# Table of formation energy, elastic constant C44 and Young's modulus for crystals of two elements

For 9 crystals of two elements, we calculated the formation energy, elastic constant C44 and Young's modulus with PET-OMat-S, using UPET, and collect the results in the following table.

```
crystal    structure  formation energy (eV/atom)  C44 (GPa)  Young's modulus (GPa)
SiSn            R-3m                       0.250         22                   53.9
NiAg3     Cu3Au type                       0.172         51                   86.0
Ge7Sn3           R3m                       0.071         25                   67.8
Ge7Sn5            P3                       0.052         26                   72.8
Cu3Pd2          R-3m                      -0.032         49                  146.1
PdPt3     Cu3Au type                      -0.035         67                  117.8
HfW2     cubic Laves                      -0.149         97                  212.8
RhW           P4/mmm                      -0.161        182                  372.8
Ni3Ge2         P-6m2                      -0.263         41                  135.2
```

Looking down the table, one sees that the Young's modulus mostly runs opposite to the formation energy: crystals with a higher formation energy usually have a lower Young's modulus. The trend does not hold for HfW2 and Ni3Ge2. Although HfW2 has the higher formation energy of the two (-0.149 eV/atom against -0.263 eV/atom), its Young's modulus is higher than that of Ni3Ge2 (212.8 GPa against 135.2 GPa).

At the two ends of the range in formation energy are SiSn, with 0.250 eV/atom, and Ni3Ge2, with -0.263 eV/atom. The 3 crystals that contain tin have a mean formation energy of 0.124 eV/atom, compared with -0.078 eV/atom for the remaining crystals.